**Crystals of space group R-3c that contain oxygen: lattice parameter c and volume per atom**

The lattice parameter c and volume per atom below are computed values. We got them with LDA in GPAW, for 8 crystals of space group R-3c that contain oxygen.

| crystal | c (Å) | volume per atom (Å³) |
|---|---|---|
| NaPO3 | 11.70 | 7.849 |
| AlGaO3 | 12.82 | 9.077 |
| YScO3 | 13.28 | 11.834 |
| Ga2O3 | 13.42 | 9.694 |
| Cr2O3 | 13.79 | 8.888 |
| MgGeO3 | 13.98 | 10.474 |
| MgSiO3 | 14.24 | 10.104 |
| MgCO3 | 14.60 | 8.927 |

The volume per atom runs from 7.849 Å³ for NaPO3 up to 11.834 Å³ for YScO3. Compare the lattice parameter c with the volume per atom. There's no clear pattern in this table. Here's a series where just one element moves down its group: MgCO3 8.927 Å³, MgSiO3 10.104 Å³, MgGeO3 10.474 Å³. Each step raises the volume per atom.